Crystals that contain oxygen and their density of states at the Fermi level and maximum atomic spin moment

Calculations with PBEsol, carried out in VASP 6.6.1, yielded the density of states at the Fermi level and maximum atomic spin moment of the 9 crystals that contain oxygen shown in the table.

```
crystal    structure  DOS at the Fermi level (states/eV per atom)  max. spin moment of an atom (μB)
Mn3TeO6           R3                                        0.060                             4.345
Ba2VBiO6          Pm                                        0.229                             0.444
Sr2RuPbO6       I4/m                                        0.237                             1.629
KZr2FeO6      P4/mmm                                        0.248                             3.786
Ca2TiCrO6     P4/mmm                                        0.313                             1.747
FeRuBi2O6         R3                                        0.553                             3.598
MoO2          rutile                                        0.567                             1.658
NiAgO2      P6_3/mmc                                        0.589                             0.584
Gd2TiCoO6      Fm-3m                                        0.993                             6.625
```

The highest density of states at the Fermi level in the table is found for Gd2TiCoO6 (0.993 states/eV per atom), the lowest for Mn3TeO6 (0.060 states/eV per atom). No consistent connection is found here between density of states at the Fermi level and maximum atomic spin moment.